The 7 point defects in crystals that contain aluminium considered here were each calculated with r2SCAN, using the unnamed code, and their maximum shift of a host atom, gap between filled and empty levels and defect formation energy are collected in the table.

```
crystal	crystal structure	defect	max. shift of a host atom (Å)	gap between filled and empty levels (eV)	defect formation energy (eV)
Mg3AlGaO6	R3m	O vacancy (site 3 of 6), cell of 43 atoms	0.19	2.07	6.31
Zn3Al2SnO8	Cm	H interstitial, cell of 29 atoms	0.43	0.00	1.82
AlIn3P4	P-43m	P-on-In antisite, cell of 32 atoms	0.09	0.53	2.84
MnAl2O4	spinel	Al vacancy, cell of 55 atoms	0.29	0.00	8.01
ZnAl6SiN8	Pm	Al vacancy (site 1 of 4), cell of 31 atoms	0.24	0.57	9.24
ScAl2N3	P6_3mc	N vacancy (next to 1 Al and 3 Sc), cell of 47 atoms	0.09	0.27	4.55
Al4Ga2Sb5As	P3m1	Sb vacancy (site 2 of 5), cell of 35 atoms	0.81	0.00	3.69
```

On the whole, a larger gap between filled and empty levels is accompanied by a smaller maximum shift of a host atom. An exception is the Al vacancy in ZnAl6SiN8. Its gap between filled and empty levels (0.57 eV) is larger than that of the N vacancy in ScAl2N3 (0.27 eV), yet its maximum shift of a host atom, 0.24 Å, is larger than the 0.09 Å of the N vacancy in ScAl2N3. The defects are neutral, and their energies refer to atoms exchanged with the pure elements.